# Calculated minimum direct gaps of crystals of space group C2/c

Below are the minimum direct gaps of 8 crystals of space group C2/c. They were calculated with PW91. The program was GPAW. All structures had already been relaxed with PBE. This is a different method from the one used for the values. The formula of each crystal gives its mean atomic mass. No calculation is involved in that value.

```
crystal   minimum direct gap (eV)  mean atomic mass (u)
SiSn                        0.400                 73.40
Cu2PbO2                     0.830                 73.26
SiGe                        0.740                 50.36
KFeS2                       0.798                 39.77
Ga2Ge2O7                    2.490                 36.06
MgGeO3                      3.157                 28.99
MgTiO3                      3.943                 24.03
MgSiO3                      4.787                 20.08
```

Among these crystals, the minimum direct gap is largest for MgSiO3 (4.787 eV). It is smallest for SiSn (0.400 eV). Where the minimum direct gap is larger, the mean atomic mass is usually lower. Compare Cu2PbO2 with SiGe. The minimum direct gap is larger for Cu2PbO2 (0.830 eV against 0.740 eV). The mean atomic mass is higher for Cu2PbO2 (73.26 u against 50.36 u). This runs against the tendency. Consider the 3 crystals that contain magnesium. Their minimum direct gap has a mean of 3.962 eV. The other crystals have a mean minimum direct gap of 1.052 eV.